### Results for crystals that contain niobium: density of states near the Fermi level and volume per atom

We calculated the density of states near the Fermi level and volume per atom of 20 crystals that contain niobium with r2SCAN+SOC, using the unnamed plane-wave code, and the results are given below. The mean atomic mass followed directly from the chemical formula.

| crystal | structure | DOS within 0.2 eV of the Fermi level (states/eV per atom) | volume per atom (Å³) | mean atomic mass (u) |
|---|---|---|---|---|
| TaNb2W5 | I4/mmm | 0.44 | 16.57 | 160.75 |
| NbW | Cmmm | 0.64 | 16.77 | 138.37 |
| Nb3Au | Pm-3n | 1.39 | 17.70 | 118.92 |
| Nb3Sn | Pm-3n | 1.38 | 18.66 | 99.36 |
| Nb3In | Pm-3n | 1.47 | 18.70 | 98.38 |
| NbRu | CsCl type | 1.47 | 15.76 | 96.99 |
| Ta2Nb2CN | P3m1 | 0.38 | 13.72 | 95.62 |
| Nb3Ru | Fm-3m | 0.57 | 16.63 | 94.95 |
| NbMo | R-3m | 0.85 | 17.20 | 94.43 |
| NbMo | CsCl type | 0.55 | 16.68 | 94.43 |
| TaNbP2 | P4/mmm | 0.68 | 16.14 | 83.95 |
| Nb2GeC | P6_3/mmc | 0.33 | 14.36 | 67.61 |
| TiNb2WC4 | P3m1 | 0.51 | 12.73 | 58.20 |
| TiNbSi2Ge2 | F222 | 0.27 | 15.14 | 57.03 |
| NbMoN2 | P6_3/mmc | 0.27 | 10.42 | 54.22 |
| Nb3MoN4 | Pmm2 | 0.24 | 10.49 | 53.84 |
| ZrNb3N4 | Pmm2 | 0.36 | 10.97 | 53.25 |
| ZrNbCN | R3m | 0.33 | 11.74 | 52.54 |
| NbC | rock salt | 0.35 | 11.25 | 52.46 |
| NbSiC | P4/nmm | 0.44 | 11.90 | 44.33 |

Where the volume per atom was larger, the density of states near the Fermi level was usually higher too. A counterexample was NbW compared with NbRu. Its volume per atom of 16.77 Å³ exceeded the 15.76 Å³ of NbRu, but its density of states near the Fermi level of 0.64 states/eV per atom was lower than the 1.47 states/eV per atom of NbRu.